The table holds calculated transverse speed of sound and minimum optical phonon frequency of 12 crystals of space group C2 that contain germanium. Method: PET-OMAD-S. Program: UPET 0.3.1. The column for mean atomic mass is not a result of the calculations. It is taken from the formula.

| crystal | transverse speed of sound (km/s) | min. optical phonon at Γ (cm⁻¹) | mean atomic mass (u) |
|---|---|---|---|
| Ta2SiGe3 | 3.14 | 111 | 101.31 |
| Hf2SiGe3 | 2.90 | 95 | 100.49 |
| SiGe4Sn | 2.39 | 28 | 72.89 |
| Si5Ge6Pb | 2.74 | 51 | 65.28 |
| TiTaSi3Ge | 3.90 | 139 | 64.28 |
| TaSi5Ge6 | 2.38 | 60 | 63.10 |
| TiMoSi2Ge2 | 3.96 | 138 | 57.54 |
| TiNbSi3Ge | 4.38 | 151 | 49.61 |
| Ge3Sn3N8 | 2.82 | 75 | 49.01 |
| NaLiGe2 | 1.83 | 36 | 43.80 |
| Si3GeSnC3 | 4.53 | 105 | 38.95 |
| Si11Ge | 4.37 | 112 | 31.80 |

Sorted by minimum optical phonon frequency, the crystals show a mostly rising transverse speed of sound. A crystal with a higher minimum optical phonon frequency usually has a higher transverse speed of sound. TiTaSi3Ge does not follow this. Its minimum optical phonon frequency is higher than that of Si3GeSnC3, 139 cm⁻¹ against 105 cm⁻¹. Yet its transverse speed of sound is lower: 3.90 km/s against 4.53 km/s. The crystals that contain titanium number 3. Their transverse speed of sound is 4.08 km/s on average, against 3.01 km/s for the others.